Computed effective electron mass, band gap, maximum zone-centre phonon frequency without LO shift and minimum optical phonon frequency in a set of crystals of space group R-3m

This table holds calculated effective electron mass, band gap, maximum zone-centre phonon frequency without LO shift and minimum optical phonon frequency for 14 crystals of space group R-3m. The method was PBEsol, and the program VASP.

```
crystal   electron mass (mₑ)  band gap (eV)  max. phonon at Γ, no LO shift (cm⁻¹)  min. optical phonon at Γ (cm⁻¹)
NaCu3O2                 3.11          1.283                                 663.0                               67
LiN3                    1.62          3.592                                2276.9                              114
CaPbF4                  0.57          4.477                                 322.6                               87
CsLaSe2                 0.54          2.048                                 160.5                               53
CsYSe2                  0.45          1.652                                 203.1                               58
RbLuTe2                 0.42          1.161                                 145.1                               63
NaCrSe2                 0.36          0.735                                 263.4                              124
K4BeAs2                 0.26          0.914                                 777.8                               40
CaZn3O4                 0.24          1.556                                 537.8                               89
HfGe5N8                 0.18          0.976                                 838.5                               81
LiBiSe2                 0.17          0.900                                 230.1                               70
MgSnN2                  0.17          1.901                                 585.2                              190
Mg3Hg2O5                0.17          0.338                                 547.1                              −79
GaIn3N4                 0.08          0.319                                 561.3                               86
```

Among these crystals the effective electron mass is largest for NaCu3O2 (3.11 mₑ) and smallest for GaIn3N4 (0.08 mₑ). In general, the band gap is larger where the effective electron mass is larger. Compared with MgSnN2, NaCrSe2 has a larger effective electron mass, 0.36 mₑ against 0.17 mₑ. Its band gap, however, is smaller: 0.735 eV against 1.901 eV. A further exception concerns NaCu3O2 and CsLaSe2. NaCu3O2 has the larger effective electron mass of the two (3.11 mₑ against 0.54 mₑ), yet its band gap is smaller than that of CsLaSe2 (1.283 eV against 2.048 eV). A mean effective electron mass of 1.17 mₑ is found for the 3 crystals that contain oxygen, and one of 0.44 mₑ for the others. Band gaps calculated with PBEsol are usually smaller than measured ones. Any negative value among the phonon frequencies below stands for an imaginary frequency. It follows that the structure is not stable in this arrangement.